# Calculated maximum shift of a host atom, defect formation energy, outward shift of the neighbours and density of states near the Fermi level of aluminium vacancies in crystals that contain nickel

Below are the maximum shift of a host atom, defect formation energy, outward shift of the neighbours and density of states near the Fermi level of 6 aluminium vacancies in crystals that contain nickel. All values come from r2SCAN calculations run in VASP.

| crystal | crystal structure | defect | max. shift of a host atom (Å) | defect formation energy (eV) | mean outward shift of neighbours (Å) | DOS within 0.4 eV of the Fermi level (states/eV per atom) |
|---|---|---|---|---|---|---|
| Al4NiRhRu2 | Pmm2 | Al vacancy (next to 6 Al, 2 Rh and 6 Ru), cell of 31 atoms | 0.1 | 4.549 | -0.014 | 0.463 |
| Al3NiRh2 | P-3m1 | Al vacancy (8-fold site), cell of 35 atoms | 0.0 | 2.324 | -0.002 | 0.479 |
| AlNi3 | Cu3Au type | Al vacancy, cell of 31 atoms | 0.0 | 1.951 | -0.035 | 0.723 |
| Al4Ni3Pt | P4/mmm | Al vacancy (13-fold site), cell of 31 atoms | 0.1 | 1.911 | -0.018 | 0.422 |
| Al2Ni | CdI2 type | Al vacancy, cell of 26 atoms | 0.1 | 1.261 | 0.023 | 0.431 |
| Al5Ni2 | P6_3/mmc | Al vacancy (next to 6 Al and 6 Ni), cell of 27 atoms | 0.2 | 0.372 | -0.058 | 0.331 |

For density of states near the Fermi level, the range runs from 0.331 states/eV per atom for the Al vacancy in Al5Ni2 up to 0.723 states/eV per atom for the Al vacancy in AlNi3. As a rule, a higher density of states near the Fermi level goes along with a smaller maximum shift of a host atom in this table.